Calculations with SevenNet-0 in SevenNet 0.13.0 gave maximum zone-centre phonon frequency without LO shift and formation energy for 12 crystals that contain zirconium. The results are listed below. Unlike the other values, the mean atomic mass is fixed by the formula.

| crystal | structure | mean atomic mass (u) | max. phonon at Γ, no LO shift (cm⁻¹) | formation energy (eV/atom) |
|---|---|---|---|---|
| ZrHfRe2W2 | Imm2 | 168 | 174.38 | -0.32 |
| Zr6CuAu2 | C2/m | 112 | 193.06 | -0.31 |
| Zr3Cu4Pb2 | P-62m | 105 | 196.40 | -0.06 |
| Zr3TiSe8 | Amm2 | 79 | 265.12 | -1.19 |
| BaZrSnPbO6 | P4mm | 65 | 696.78 | -2.34 |
| BaZrNbPbO6 | P4mm | 62 | 625.49 | -2.61 |
| ZrHfTi2Si4 | Pm | 60 | 380.10 | -0.84 |
| ZrHfO4 | C2/m | 56 | 739.76 | -3.47 |
| Sr2ZrIrO6 | P4/mmm | 55 | 726.73 | -2.39 |
| MgZr2PbO6 | Pmm2 | 51 | 754.38 | -2.58 |
| ZrAl8Co4 | I4/mmm | 42 | 373.16 | -0.57 |
| Mg2ZrHfO6 | Fm-3m | 41 | 921.05 | -2.55 |

The formation energy is highest for Zr3Cu4Pb2 (-0.06 eV/atom) and lowest for ZrHfO4 (-3.47 eV/atom). A higher formation energy mostly goes with a lower maximum zone-centre phonon frequency without LO shift.

Zr3Cu4Pb2 does not follow this. Its formation energy is higher than that of ZrHfRe2W2, -0.06 eV/atom against -0.32 eV/atom. Yet its maximum zone-centre phonon frequency without LO shift is higher: 196.40 cm⁻¹ against 174.38 cm⁻¹. Sr2ZrIrO6 and BaZrNbPbO6 form a further exception. Sr2ZrIrO6 has the higher formation energy (-2.39 eV/atom, with -2.61 eV/atom for BaZrNbPbO6). Its maximum zone-centre phonon frequency without LO shift is nevertheless higher (726.73 cm⁻¹, with 625.49 cm⁻¹ for BaZrNbPbO6). Of the crystals in the table, 6 contain oxygen. Mean formation energy of this group: -2.66 eV/atom. Mean formation energy of the others: -0.55 eV/atom.